In the table below, 10 crystals that contain hafnium are listed together with their mean nearest-neighbour distance, density and formation energy, which were calculated with SevenNet-l3i5 using SevenNet 0.13.0.

| crystal | mean nearest-neighbour distance (Å) | density (g/cm³) | formation energy (eV/atom) |
|---|---|---|---|
| Zr2HfN3 (Immm) | 2.2687 | 9.251 | -1.75 |
| Hf2Ta2NbC5 (R-3m) | 2.2635 | 12.282 | -0.79 |
| HfTiPb2O6 (I4/m) | 2.1376 | 9.193 | -2.42 |
| HfSi2SnO8 (P2) | 1.8310 | 5.915 | -2.44 |
| Mg2HfTiO6 (P4/mmm) | 2.1155 | 4.964 | -2.54 |
| ZrHfTaNb2N5 (Imm2) | 2.2051 | 10.314 | -1.28 |
| Hf5AlSiC3 (R3m) | 2.3990 | 10.485 | -0.84 |
| Zr2Hf3C4N (R3m) | 2.3025 | 10.229 | -1.14 |
| Ba3HfTi2O9 (Amm2) | 2.1416 | 6.635 | -3.18 |
| Zr2HfTiS6O2 (C2) | 2.2168 | 3.874 | -1.65 |

In this set, the formation energy is highest for Hf2Ta2NbC5 and lowest for Ba3HfTi2O9, with values of -0.79 eV/atom and -3.18 eV/atom. For most entries, a larger mean nearest-neighbour distance is accompanied by a higher formation energy. This does not hold for Zr2HfN3 and ZrHfTaNb2N5. The mean nearest-neighbour distance of Zr2HfN3 is larger (2.2687 Å against 2.2051 Å), but its formation energy is lower (-1.75 eV/atom against -1.28 eV/atom). Zr2Hf3C4N and Hf2Ta2NbC5 constitute a further counterexample. The larger mean nearest-neighbour distance is obtained for Zr2Hf3C4N, at 2.3025 Å compared with 2.2635 Å for Hf2Ta2NbC5. Nevertheless, the formation energy of Zr2Hf3C4N (-1.14 eV/atom) is lower than the -0.79 eV/atom calculated for Hf2Ta2NbC5.